Calculations with r2SCAN in the unnamed plane-wave code give the elastic constants C12 listed below for 12 crystals of space group R-3m. The mean atomic masses are obtained from the formulas, not from the calculations.

```
crystal   mean atomic mass (u)  C12 (GPa)
Ti2AsC                   45.67        133
BaHgSe2                 123.97         17
AlAu                    111.98         99
AlAg                     67.43         96
AlPd                     66.70        113
AlCu                     45.26        109
Sn2SeS3                  68.76         23
Ti3Co4Cu                 55.36        167
GeSn4Te5                118.55         17
Ir3Sn2S2                125.46         99
Y4Se3                    84.65         31
TiTaSi2                  71.25         86
```

For AlCu 109 GPa, AlAg 96 GPa, AlAu 99 GPa, where one element is replaced by the next one down its group, the elastic constant C12 does not follow a single direction. As a general tendency, the mean atomic mass is lower where the elastic constant C12 is higher. One exception concerns Ir3Sn2S2 and Sn2SeS3. The elastic constant C12 is higher for Ir3Sn2S2 (99 GPa) than for Sn2SeS3 (23 GPa), while the mean atomic mass of Ir3Sn2S2, at 125.46 u, is higher than that of Sn2SeS3, at 68.76 u.